**Surface energy, work function and mean nearest-neighbour distance of films that contain tin**

We calculate the surface energy, work function and mean nearest-neighbour distance of 15 films that contain tin with PBEsol, using Quantum ESPRESSO, and collect the results in the table below.

<table>
<tr><th>crystal</th><th>crystal structure</th><th>film</th><th>surface energy (J/m²)</th><th>work function (eV)</th><th>mean nearest-neighbour distance (Å)</th></tr>
<tr><td>HfSn(001)</td><td>P2_13</td><td>5.6 Å</td><td>1.22</td><td>4.00</td><td>2.89</td></tr>
<tr><td>AlAu2Sn(11-20)</td><td>P-6m2</td><td>8.2 Å</td><td>0.89</td><td>4.41</td><td>2.64</td></tr>
<tr><td>CuPtSn2(010)</td><td>Pnnm</td><td>10.5 Å</td><td>1.06</td><td>4.48</td><td>2.63</td></tr>
<tr><td>PtSn4(001)</td><td>Ccce</td><td>6.4 Å</td><td>0.76</td><td>4.26</td><td>2.64</td></tr>
<tr><td>Ba2Sn(010)</td><td>Pnma</td><td>8.3 Å</td><td>0.55</td><td>2.73</td><td>3.38</td></tr>
<tr><td>IrSn2(110)</td><td>fluorite</td><td>9.0 Å</td><td>1.09</td><td>4.66</td><td>2.69</td></tr>
<tr><td>Ti3Sn(001)</td><td>Cmcm</td><td>9.4 Å</td><td>1.76</td><td>4.35</td><td>2.75</td></tr>
<tr><td>ZnCo2Sn(110)</td><td>P4/mmm</td><td>8.6 Å</td><td>1.26</td><td>4.66</td><td>2.50</td></tr>
<tr><td>Sn3Se2S(10-10)</td><td>P-3m1</td><td>3.6 Å</td><td>0.52</td><td>4.36</td><td>2.65</td></tr>
<tr><td>CdNiSn2(10-10)</td><td>P-3m1</td><td>14.6 Å</td><td>0.86</td><td>4.30</td><td>2.61</td></tr>
<tr><td>Cu2AgAuSn2(100)</td><td>I4mm</td><td>6.2 Å</td><td>0.93</td><td>4.45</td><td>2.63</td></tr>
<tr><td>CuAuSn2(010)</td><td>Imm2</td><td>15.7 Å</td><td>1.17</td><td>4.53</td><td>2.63</td></tr>
<tr><td>SnSe(110)</td><td>rock salt</td><td>10.5 Å</td><td>0.45</td><td>4.20</td><td>2.86</td></tr>
<tr><td>ZrPdSn(110)</td><td>half-Heusler</td><td>6.7 Å</td><td>1.90</td><td>4.20</td><td>2.68</td></tr>
<tr><td>SnPb(11-20)</td><td>R-3m</td><td>8.5 Å</td><td>0.42</td><td>3.83</td><td>3.22</td></tr>
</table>

With 3.38 Å, Ba2Sn(010) tops the table in mean nearest-neighbour distance, and ZnCo2Sn(110) comes last with 2.50 Å. The data show a broad trend in which the mean nearest-neighbour distance is smaller where the work function is larger. Compared with CdNiSn2(10-10), IrSn2(110) has a larger work function (4.66 eV against 4.30 eV) but a larger mean nearest-neighbour distance (2.69 Å against 2.61 Å), contrary to the trend.